Using SevenNet-l3i5 in SevenNet, I worked out the density and volume per atom for 7 crystals of two elements, and these calculated values make up the table below. The mean atomic mass is fixed by the formula, so it is not one of the calculated results.

| crystal | structure | density (g/cm³) | mean atomic mass (u) | volume per atom (Å³) |
|---|---|---|---|---|
| TiIr3 | Cu3Au type | 17.77 | 156 | 14.6 |
| Ni2Pt | P-3m1 | 13.30 | 104 | 13.0 |
| Fe3Re | P6_3/mmc | 12.88 | 88 | 11.4 |
| Ni3Pd | Fm-3m | 9.77 | 71 | 12.0 |
| Co7Ru | Amm2 | 9.35 | 64 | 11.4 |
| Nb3Rh | Pm-3n | 9.08 | 95 | 17.5 |
| In3Ru | P4_2/mnm | 7.98 | 111 | 23.2 |

Broadly speaking, the volume per atom and the mean atomic mass rise together, though there are some exceptions. Ni3Pd and Fe3Re are a case where the tendency fails, since Ni3Pd has the larger volume per atom (12.0 Å³ compared with 11.4 Å³) but a mean atomic mass that is lower (71 u compared with 88 u).